For 11 crystals of space group Cm that contain carbon, the maximum zone-centre phonon frequency without LO shift, Poisson's ratio and Young's modulus were calculated with PET-OMAD-S, using UPET 0.3.1, and the results are collected in the following table.

```
crystal     max. phonon at Γ, no LO shift (cm⁻¹)  Poisson's ratio  Young's modulus (GPa)
SiPb2C                                    753.14            0.377                  40.99
Si7Ge3C4                                  774.89            0.252                 197.28
Si5SnC6                                   875.95            0.206                 346.05
HfSi5Ge5C                                 703.65            0.322                  94.16
Ta3NbCN3                                  664.62            0.401                 145.11
Si8Ge3C                                   636.17            0.290                 103.99
HfTiC2                                    700.21            0.233                 393.86
TaSi3Ge2C2                                940.84            0.266                 199.01
HfTaC2                                    661.70            0.242                 417.23
TiTa2Nb2C5                                685.00            0.268                 387.65
Si9C                                      715.20            0.254                 149.21
```

The Poisson's ratio ranges from 0.206 for Si5SnC6 to 0.401 for Ta3NbCN3. As a rule, though with some exceptions, the crystals with a higher Poisson's ratio are those with a lower Young's modulus. One departure concerns TiTa2Nb2C5 and Si7Ge3C4. With a Poisson's ratio of 0.268, TiTa2Nb2C5 exceeds Si7Ge3C4 (0.252), while its Young's modulus, at 387.65 GPa, is higher than that of Si7Ge3C4, at 197.28 GPa. Another such case is that of Ta3NbCN3 and HfSi5Ge5C. The Poisson's ratio of Ta3NbCN3, 0.401, is higher than that of HfSi5Ge5C, 0.322, whereas the Young's modulus of Ta3NbCN3 (145.11 GPa) is higher than that of HfSi5Ge5C (94.16 GPa). Although the Poisson's ratio of TaSi3Ge2C2 (0.266) is close to that of TiTa2Nb2C5 (0.268), their Young's modulus differs markedly: 199.01 GPa against 387.65 GPa.